# Crystals of space group P6/mmm that contain nickel: density of states near the Fermi level and formation energy

The following table holds calculated values. It gives the density of states near the Fermi level and formation energy for 7 crystals of space group P6/mmm that contain nickel. The calculations used LDA in SIESTA. The formula of each crystal gives its mean atomic mass. No calculation is involved in that value.

```
crystal,DOS within 0.2 eV of the Fermi level (states/eV per atom),mean atomic mass (u),formation energy (eV/atom)
NiAu,1.110,127.83,0.396
AlNi,0.369,42.84,-0.560
NiGe,0.611,65.66,-0.232
Ni3AuSn2,0.562,101.74,-0.024
Ni3Sn2Sb,0.650,89.21,-0.115
InNi,0.458,86.76,-0.156
Ni3CuSn2,0.482,79.51,0.057
```

In most cases, the crystal with the higher density of states near the Fermi level also has the higher mean atomic mass. NiGe and InNi form an exception. NiGe has the higher density of states near the Fermi level of the two, with 0.611 states/eV per atom against 0.458 states/eV per atom. Its mean atomic mass, however, is lower, with 65.66 u against 86.76 u. NiAu has the highest density of states near the Fermi level in the table, at 1.110 states/eV per atom. AlNi has the lowest, at 0.369 states/eV per atom.